### Calculated mean nearest-neighbour distance and minimum direct gap for crystals that contain germanium

Using PBEsol in VASP 6.6.1, we calculated the mean nearest-neighbour distance and minimum direct gap of 14 crystals that contain germanium, which the table below summarizes.

```
crystal     structure  mean nearest-neighbour distance (Å)  minimum direct gap (eV)
HfTiSiGeO8       Imm2                               1.8583                    1.400
GeSiC2          P-4m2                               1.9148                    1.748
GeO2             Ima2                               1.7450                    3.783
HfTi2GeO8        Pmmm                               1.9479                    1.282
YNbGe2O8          I-4                               1.8412                    2.959
TaNbGeO6       P4_2nm                               2.0080                    0.831
La3GeN3O2        Fmm2                               2.1336                    2.068
MgGe2PbN4          Cm                               1.9257                    1.350
Hf3Ge3N8          P-6                               1.9020                    1.582
Li2GePbS4         I-4                               2.3638                    1.736
Zn2GePb2O8       C2/m                               1.9626                    0.463
Ba2SiGeO6       Fm-3m                               2.0461                    0.268
Si3GeO8            P3                               1.6257                    4.755
SiGeO4           C2/c                               1.6543                    4.115
```

Values of the mean nearest-neighbour distance lie between 1.6257 Å, for Si3GeO8, and 2.3638 Å, for Li2GePbS4. The mean nearest-neighbour distance mostly decreases as the minimum direct gap increases. La3GeN3O2 departs from this trend. Its minimum direct gap is larger than that of MgGe2PbN4 (2.068 eV against 1.350 eV), yet its mean nearest-neighbour distance is larger (2.1336 Å against 1.9257 Å). The comparison of Li2GePbS4 with HfTi2GeO8 gives another counterexample. Of the two, Li2GePbS4 has the larger minimum direct gap, 1.736 eV against 1.282 eV. Its mean nearest-neighbour distance, however, is larger than that of HfTi2GeO8, 2.3638 Å against 1.9479 Å. GeSiC2 and Li2GePbS4 have nearly the same minimum direct gap (1.748 eV and 1.736 eV) but clearly different values of the mean nearest-neighbour distance (1.9148 Å and 2.3638 Å). Whether each of these crystals can be synthesised is not established by such calculations. Some of them exist only on paper.